# Crystals that contain oxygen: minimum direct gap, effective electron mass and electronic permittivity

For 6 crystals that contain oxygen, the minimum direct gap, effective electron mass and electronic permittivity were calculated with LDA using the unnamed code, and the results are given below. All calculations use crystal structures relaxed previously with PBE. The mean atomic mass is not a calculated result but follows from the formula.

\begin{tabular}{lrrrr}
\hline
crystal & minimum direct gap (eV) & electron mass (mₑ) & mean atomic mass (u) & electronic relative permittivity \\
\hline
LiNO3 (R-3c) & 3.276 & 4.041 & 14 & 2.7 \\
NaNO3 (R-3c) & 3.155 & 2.297 & 17 & 2.3 \\
MgSnB2O6 (R-3) & 3.543 & 0.693 & 26 & 3.5 \\
CaSnB2O6 (R-3) & 3.881 & 0.705 & 28 & 3.4 \\
SrSnB2O6 (R-3) & 3.937 & 0.652 & 32 & 3.3 \\
AgNO3 (R-3c) & 1.810 & 1.810 & 34 & 3.8 \\
\hline
\end{tabular}

Across the table, the effective electron mass tends to be smaller in crystals whose minimum direct gap is larger. The tendency does not hold for LiNO3 and AgNO3. Although the minimum direct gap of LiNO3, 3.276 eV, is larger than that of AgNO3, 1.810 eV, its effective electron mass of 4.041 mₑ is larger than the 1.810 mₑ of AgNO3. Splitting the table gives a mean minimum direct gap of 3.787 eV for the 3 crystals that contain boron and 2.747 eV for all others.